Listed below are the volume per atom, lattice parameter c and c-axis Drude plasma energy of 6 crystals of space group P4/nmm. All values are calculated, with r2SCAN as the method and the unnamed code as the program.

| crystal | volume per atom (Å³) | c (Å) | c-axis Drude plasma energy (eV) |
|---|---|---|---|
| TaPt | 16.702 | 5.975 | 4.057 |
| TaPd | 16.388 | 6.065 | 3.724 |
| TiVAs | 15.962 | 7.974 | 1.840 |
| TaNi | 14.253 | 5.785 | 3.946 |
| TiVC | 11.616 | 7.362 | 3.755 |
| TiVN | 10.977 | 7.135 | 3.907 |

Among all entries, the c-axis Drude plasma energy is highest for TaPt, with 4.057 eV, and lowest for TiVAs, with 1.840 eV. In general, the larger the lattice parameter c, the lower the c-axis Drude plasma energy, with some exceptions.

The comparison of TaPt with TaNi runs against this tendency. Although the lattice parameter c of TaPt is larger, at 5.975 Å compared with 5.785 Å, its c-axis Drude plasma energy of 4.057 eV is higher than the 3.946 eV of TaNi. For the 3 entries that contain vanadium, the mean c-axis Drude plasma energy amounts to 3.167 eV, as against 3.909 eV for the remainder. Along TaNi 3.946 eV, TaPd 3.724 eV, TaPt 4.057 eV, where a single element descends its group, the c-axis Drude plasma energy rises at some steps and falls at others.